Crystals that contain cobalt and their calculated mean nearest-neighbour distance, net spin moment per atom and density

For 20 crystals that contain cobalt, the table gives the mean nearest-neighbour distance, net spin moment per atom and density as obtained from PBEsol calculations carried out with VASP 6.6.1. The mean atomic mass in the table is not a result of the calculations but follows directly from the chemical formula.

```
crystal	structure	mean nearest-neighbour distance (Å)	net moment per atom (μB)	density (g/cm³)	mean atomic mass (u)
CoCu2Pt	R3m	2.525	0.46	12.819	95.3
Mn3Ga2Co6Sn	P-3m1	2.428	1.10	9.156	64.7
Mg3Co5O8	P3m1	1.939	0.92	4.517	31.0
Co5Cu3	R-3m	2.471	1.00	9.380	60.7
FeCo	I4_1/amd	2.439	1.99	8.821	57.4
Co4Ni	Immm	2.428	1.41	9.438	58.9
GdCo5	P6/mmm	2.466	2.30	9.480	75.3
Mg2Co	P6_222	2.612	0.32	3.581	35.8
MnFeCoNi9	P4mm	2.449	1.10	9.099	58.2
Co2Ni2Si3Ge	Amm2	2.338	0.07	7.097	49.0
Mg3Co5O8	Pm	1.920	0.94	4.622	31.0
FeCoNiW	Cmme	2.494	0.50	12.898	89.3
CoRuSi	half-Heusler	2.354	0.47	7.779	62.7
CoRu2	fluorite	2.392	0.51	10.282	87.0
MnFeCo	Cmmm	2.405	1.78	8.677	56.6
CoAg2	CdI2 type	2.692	0.55	10.348	91.6
CrAl2FeCo4	R-3m	2.433	1.00	7.392	49.7
Mn3Fe4Co	C2/m	2.404	1.68	8.593	55.9
CoNiSi	half-Heusler	2.291	0.38	6.537	48.6
Co3RhRu2	P3m1	2.505	0.65	11.101	80.3
```

Crystals with a higher density tend to have a higher mean atomic mass as well, although the trend is not without exceptions. The trend does not hold for FeCo and CoRuSi. With 8.821 g/cm³, FeCo has the higher density (against 7.779 g/cm³ for CoRuSi), but its mean atomic mass is lower: 57.4 u against 62.7 u. For CoRuSi the mean atomic mass is the larger, yet its density is the lower. This follows from the room its atoms occupy, with a volume per atom of 13.384 Å³ compared with 10.803 Å³ for FeCo. Dividing mass by volume, the larger volume outweighs the larger mass. Another case of this kind is Co4Ni compared with Mn3Ga2Co6Sn. Although the density of Co4Ni (9.438 g/cm³) is higher than that of Mn3Ga2Co6Sn (9.156 g/cm³), the mean atomic mass of Co4Ni (58.9 u) is lower than that of Mn3Ga2Co6Sn (64.7 u). Although the atoms of Mn3Ga2Co6Sn are heavier, it is the less dense of the two, because they take up more room: the volume per atom is 11.736 Å³ for Mn3Ga2Co6Sn against 10.360 Å³ for Co4Ni. Since density is the mean atomic mass divided by the volume per atom, the larger volume more than offsets the heavier atoms. Of the crystals listed, FeCoNiW has the highest density, 12.898 g/cm³, and Mg2Co the lowest, 3.581 g/cm³. Taking the 3 crystals that contain magnesium as one group and the rest as another, the mean density comes to 4.240 g/cm³ and 9.347 g/cm³.